Calculated mean nearest-neighbour distance and density for crystals that contain gallium

Here we list mean nearest-neighbour distance and density for 11 crystals that contain gallium. The calculations used RPBE and were run in GPAW. Note on mean atomic mass: it is derived from the formula alone.

| crystal | structure | mean atomic mass (u) | mean nearest-neighbour distance (Å) | density (g/cm³) |
|---|---|---|---|---|
| GaP | rock salt | 50 | 2.606 | 4.7 |
| Ga3AsP2 | Imm2 | 58 | 2.434 | 4.2 |
| GaInAsP | R3m | 73 | 2.492 | 4.7 |
| Ga2BiAs | P-4m2 | 106 | 2.633 | 6.0 |
| Al2GaInSb2As2 | Pm | 79 | 2.608 | 4.5 |
| GaP | Pa-3 | 50 | 2.370 | 4.2 |
| AlGa2Sb3 | I-4m2 | 89 | 2.717 | 4.8 |
| AlGa2As3 | I-4m2 | 65 | 2.511 | 4.4 |
| Ga2AsP | P-4m2 | 61 | 2.456 | 4.4 |
| AlGa2SbAs2 | Imm2 | 73 | 2.543 | 4.6 |
| GaInSb2 | P3m1 | 107 | 2.773 | 5.2 |

In most cases, the density is higher where the mean nearest-neighbour distance is larger. This is a tendency, not a rule. One exception is Al2GaInSb2As2. It has a larger mean nearest-neighbour distance than GaInAsP (2.608 Å against 2.492 Å), but its density is lower (4.5 g/cm³ against 4.7 g/cm³). 5 crystals in the table contain phosphorus. Their mean density is 4.4 g/cm³, against 4.9 g/cm³ for the rest.